## Calculated minimum direct gaps of crystals that contain oxygen

The following table gives the minimum direct gaps of 8 crystals that contain oxygen, as calculated with AM05 in Quantum ESPRESSO 7.5. These calculations were performed on structures relaxed in advance with PBEsol. The mean atomic mass given in the table was not a result of the calculations but followed directly from the chemical formula.

| crystal | minimum direct gap (eV) | mean atomic mass (u) |
|---|---|---|
| LiAlO2 (R-3m) | 6.49 | 16.48 |
| ZnCO3 (R-3c) | 4.63 | 25.08 |
| AlGa3O6 (R3) | 3.47 | 33.21 |
| BaSrTi2O6 (P4mm) | 2.23 | 41.67 |
| HfSiO4 (P-6m2) | 4.98 | 45.10 |
| Ba2ScTaO6 (Pmm2) | 1.32 | 59.66 |
| HfO2 (rutile) | 3.95 | 70.16 |
| LiAu7O4 (C2/m) | 0.43 | 120.81 |

On the whole, the mean atomic mass decreased as the minimum direct gap increased, so that crystals with a larger minimum direct gap mostly had a lower mean atomic mass. This did not hold for HfSiO4 and AlGa3O6. The minimum direct gap of HfSiO4, 4.98 eV, exceeded that of AlGa3O6, 3.47 eV, but the mean atomic mass of HfSiO4 was higher, at 45.10 u against 33.21 u. The tendency was also broken by HfO2, whose minimum direct gap of 3.95 eV was larger than the 2.23 eV of BaSrTi2O6, even though its mean atomic mass was higher, at 70.16 u compared with 41.67 u for BaSrTi2O6.